### Computed maximum atomic spin moment and change in volume per atom of tantalum-doped crystals

The table lists the maximum atomic spin moment and change in volume per atom of 7 tantalum-doped crystals, calculated with r2SCAN in VASP.

\begin{tabular}{lrrrr}
\hline
crystal & crystal structure & defect & max. spin moment of an atom (μB) & change in volume (\%) \\
\hline
BiFeO3 & R3c & Ta-doped, cell of 40 atoms & 3.98 & -0.299 \\
Rb3Cr2Cl9 & P6\_3/mmc & Ta-doped, cell of 28 atoms & 3.33 & 2.123 \\
PbTe & rock salt & Ta-doped, cell of 32 atoms & 1.69 & -1.962 \\
Zr3HfO8 & I-42m & Ta-doped, cell of 48 atoms & 0.70 & -0.331 \\
OsSb2 & Pnnm & Ta-doped, cell of 24 atoms & 0.49 & 1.956 \\
HfTiO4 & P2\_12\_12 & Ta-doped, cell of 24 atoms & 0.32 & 0.085 \\
MgMoO4 & P2/c & Ta-doped, cell of 24 atoms & 0.20 & 1.313 \\
\hline
\end{tabular}

Sorting by change in volume per atom gives no clear order in the maximum atomic spin moment. Of all entries, Ta-doped Rb3Cr2Cl9 has the largest change in volume per atom and Ta-doped PbTe the smallest: 2.123 % and -1.962 %.